**A survey of distance to the site's neighbours and change in volume per atom in point defects in crystals that contain germanium**

Listed below are 16 point defects in crystals that contain germanium together with their distance to the site's neighbours and change in volume per atom, as calculated with PET-OMAD-S in UPET.

```
crystal	crystal structure	defect	mean distance to neighbours (Å)	change in volume (%)
Si5Ge3SnC3	Pm	20% Al	2.05	0.505
GeO2	rutile	25% Pb	2.11	12.373
GeSn	zinc blende	B-doped, cell of 32 atoms	2.13	-4.780
GePb3C2	P3m1	12.5% B	2.33	0.174
Si4Ge2C	Cm	12.5% Ga	2.36	-0.017
Si2GeC	R3m	P-doped, cell of 28 atoms	2.36	4.737
Ge3Sn	Pmn2_1	8.33% P	2.48	-0.546
CdGeAs2	Amm2	Al-doped, cell of 32 atoms	2.48	-0.521
SiGe	R3m	In-doped, cell of 30 atoms	2.54	2.013
SiGe2Sn3	P3m1	25% P	2.59	-0.462
Ni3PtSi2Ge2	P4mm	25% Al, −1% biaxial strain in the (001) plane	2.61	0.795
Ti2GeC	P6_3/mmc	25% Si	2.62	5.035
Cd3GeS4	R3m	In-doped, cell of 32 atoms	2.69	0.271
SiGeSn2	P3m1	25% In	2.76	-1.257
Pt4Si3Ge	Pm	8.33% Bi, −3% biaxial strain in the (001) plane	2.79	2.184
Ge4Te2SeS	Pm	Cl-doped, cell of 32 atoms	3.02	0.357
```

In this table, the change in volume per atom and the distance to the site's neighbours show no clear relation to each other. In this set, no crystal exceeds GeO2 with 25% Pb in change in volume per atom (12.373 %), and none falls below B-doped GeSn (-4.780 %). For the 5 crystals that contain tin, the change in volume per atom averages -1.308 %. The other crystals in the table average 2.491 %.